For 13 crystals of space group P-43m that contain arsenic we computed the density and lattice parameter a with SevenNet-0 in SevenNet, and the results are collected in the table. We list the mean atomic mass as well, but it is fixed by the formula and not computed in these runs.

| crystal | mean atomic mass (u) | density (g/cm³) | a (Å) |
|---|---|---|---|
| Al4AsN3 | 28.11 | 3.5 | 4.764 |
| Na4Zn4AsP3 | 43.44 | 3.6 | 6.218 |
| Al4SbAs3 | 56.81 | 3.8 | 5.844 |
| GaAl3As4 | 56.29 | 4.0 | 5.735 |
| Al4Sb3As | 68.52 | 4.0 | 6.099 |
| AlIn3As4 | 83.89 | 5.0 | 6.075 |
| Ga4SbAs3 | 78.18 | 5.2 | 5.861 |
| In4As3P | 89.38 | 5.2 | 6.120 |
| Ga4Sb3As | 89.89 | 5.3 | 6.102 |
| In3BAs4 | 81.87 | 5.4 | 5.847 |
| InB3As4 | 55.87 | 5.5 | 5.129 |
| In4BiAs3 | 111.63 | 5.8 | 6.361 |
| In4Bi3As | 145.14 | 6.4 | 6.702 |

Among these crystals, Al4AsN3 has the smallest lattice parameter a, 4.764 Å, while In4Bi3As has the largest lattice parameter a, 6.702 Å. The mean atomic mass and the lattice parameter a broadly move together here. Where the mean atomic mass is higher, the lattice parameter a is mostly larger too. Compare In3BAs4 with Na4Zn4AsP3. Although In3BAs4 has a higher mean atomic mass (81.87 u versus 43.44 u), its lattice parameter a is smaller (5.847 Å versus 6.218 Å).